For 6 crystals of two elements we calculated the density of states near the Fermi level and volume per atom with MS1 in VASP, and the table collects those values. Keep in mind that the mean atomic mass comes from the formula, not from the calculations.

```
crystal  structure  DOS within 0.2 eV of the Fermi level (states/eV per atom)  volume per atom (Å³)  mean atomic mass (u)
TaB      rock salt                                                       0.18                  11.9                    96
Cu2Ru         Immm                                                       1.03                  12.2                    76
RuMo          Pmma                                                       1.14                  14.5                    99
HgO      rock salt                                                       0.39                  14.6                   108
InCu2       P4/nmm                                                       0.36                  15.1                    81
ZrAs      P6_3/mmc                                                       0.30                  20.3                    83
```

Among these crystals, RuMo has the highest density of states near the Fermi level, 1.14 states/eV per atom, while TaB has the lowest, 0.18 states/eV per atom. For density of states near the Fermi level and mean atomic mass, there's no clear pattern across the table.